Minimum direct gap and volume per atom of crystals of two elements

Calculated values of minimum direct gap and volume per atom are given for 15 crystals of two elements. All calculations were carried out in VASP at the rev-vdW-DF2 level.

| crystal | structure | minimum direct gap (eV) | volume per atom (Å³) |
|---|---|---|---|
| SiO2 | rutile | 5.292 | 7.9 |
| WO2 | P6_3/mmc | 1.523 | 11.6 |
| PtO2 | CdI2 type | 1.855 | 11.7 |
| ZnO | zinc blende | 0.655 | 12.1 |
| GaN | P-6m2 | 1.591 | 13.6 |
| ZrO2 | I4/m | 4.195 | 14.5 |
| ClF3 | Cmc2_1 | 2.714 | 14.6 |
| RuO4 | C2/c | 2.394 | 15.3 |
| BeSe | wurtzite | 4.019 | 17.2 |
| CdCl2 | R-3m | 3.455 | 25.0 |
| GeS | wurtzite | 1.376 | 25.2 |
| TeCl4 | I4_1/amd | 2.900 | 29.3 |
| InBr3 | R-3 | 2.397 | 31.2 |
| HgTe | P3_221 | 0.593 | 31.3 |
| HgBr2 | P4_2/nmc | 1.142 | 33.2 |

Within this set of crystals, the minimum direct gap cannot be inferred from the volume per atom, since no clear connection between the two is present. The largest volume per atom in the table is found for HgBr2 (33.2 Å³), the smallest for SiO2 (7.9 Å³).